Results for crystals of two elements: minimum direct gap and effective hole mass

The table below contains 6 crystals of two elements, together with their minimum direct gap and effective hole mass as calculated in PySCF with PW91. Prior to the calculations, each crystal structure had been relaxed with PBE.

| crystal | minimum direct gap (eV) | hole mass (mₑ) |
|---|---|---|
| MgSe (rock salt) | 2.4 | 0.35 |
| Si5Sn (P31m) | 0.5 | 0.21 |
| HgTe (P3_221) | 0.7 | 0.63 |
| HgSe (P3_221) | 1.2 | 2.47 |
| SiGe (Pm) | 0.3 | 0.14 |
| MgO (rock salt) | 4.4 | 0.87 |

The table shows a tendency for the effective hole mass to be larger in crystals whose minimum direct gap is larger. One exception concerns MgSe and HgTe. The minimum direct gap is larger for MgSe (2.4 eV) than for HgTe (0.7 eV), while the effective hole mass of MgSe, at 0.35 mₑ, is smaller than that of HgTe, at 0.63 mₑ. The effective hole mass is largest for HgSe, at 2.47 mₑ, and smallest for SiGe, at 0.14 mₑ.